This table holds maximum zone-centre phonon frequency without LO shift and volume per atom for 12 crystals of space group Pmn2_1 that contain boron, each obtained from MACE-MPA-0 calculations run in MACE.

| crystal | max. phonon at Γ, no LO shift (cm⁻¹) | volume per atom (Å³) |
|---|---|---|
| Mn2SiB | 567.2 | 10.12 |
| CoNiB2 | 678.5 | 7.87 |
| Mn2AlB | 596.2 | 10.92 |
| FeCoB2 | 709.4 | 7.72 |
| CoPtB2 | 650.2 | 9.79 |
| Mn2GeB | 539.0 | 11.19 |
| MnCoB2 | 702.7 | 7.72 |
| Co2W2BP | 518.1 | 11.06 |
| SrMgB8 | 933.5 | 9.96 |
| ScNbB2 | 601.1 | 12.07 |
| InBAsP | 460.6 | 19.61 |
| MnFeB2 | 709.6 | 7.81 |

The volume per atom and the maximum zone-centre phonon frequency without LO shift tend to move in opposite directions across the table. Compare SrMgB8 with MnCoB2: volume per atom 9.96 Å³ and 7.72 Å³, maximum zone-centre phonon frequency without LO shift 933.5 cm⁻¹ and 702.7 cm⁻¹. Here the larger volume per atom comes with the higher maximum zone-centre phonon frequency without LO shift.